## Point defects in crystals that contain oxygen: maximum gap near the Fermi level and maximum atomic spin moment

SIESTA calculations with vdW-DF-C09 supplied the maximum gap near the Fermi level and maximum atomic spin moment of the 11 point defects in crystals that contain oxygen tabulated below. The geometries used here come from an earlier relaxation with PBE.

\begin{tabular}{lrrrr}
\hline
crystal & crystal structure & defect & max. gap near the Fermi level (eV) & max. spin moment of an atom (μB) \\
\hline
SiGeO4 & C222\_1 & F interstitial, cell of 25 atoms & 3.841 & 0.2 \\
SiGeN2O & Cm & B-doped, cell of 30 atoms & 3.148 & 0.3 \\
MgZnO2 & P-4m2 & Au-doped, +2\% biaxial strain in the (001) plane, cell of 32 atoms & 0.954 & 0.3 \\
ScBO3 & R-3c & Ge-doped, cell of 40 atoms & 2.390 & 0.4 \\
MgZnGa4O8 & F-43m & Ga vacancy, cell of 27 atoms & 2.039 & 0.5 \\
Zr3TiO8 & I-42m & Nb-doped, cell of 48 atoms & 3.006 & 0.6 \\
Zr3HfO8 & Amm2 & 12.5\% N & 2.753 & 0.6 \\
Li2TaNbO6 & R3 & Ta vacancy, cell of 39 atoms & 2.112 & 1.0 \\
LiVNiO4 & Cmcm & Hg-doped, cell of 28 atoms & 0.609 & 1.4 \\
ScFeBi2O6 & R3 & Ni-doped, cell of 40 atoms & 0.480 & 4.0 \\
MnSnO3 & R-3 & Sn-on-Mn antisite, cell of 40 atoms & 0.801 & 4.5 \\
\hline
\end{tabular}

Crystals with a larger maximum gap near the Fermi level tend to have a smaller maximum atomic spin moment. Against the trend, Nb-doped Zr3TiO8 combines a larger maximum gap near the Fermi level than Au-doped MgZnO2 (3.006 eV versus 0.954 eV) with a larger maximum atomic spin moment (0.6 μB versus 0.3 μB).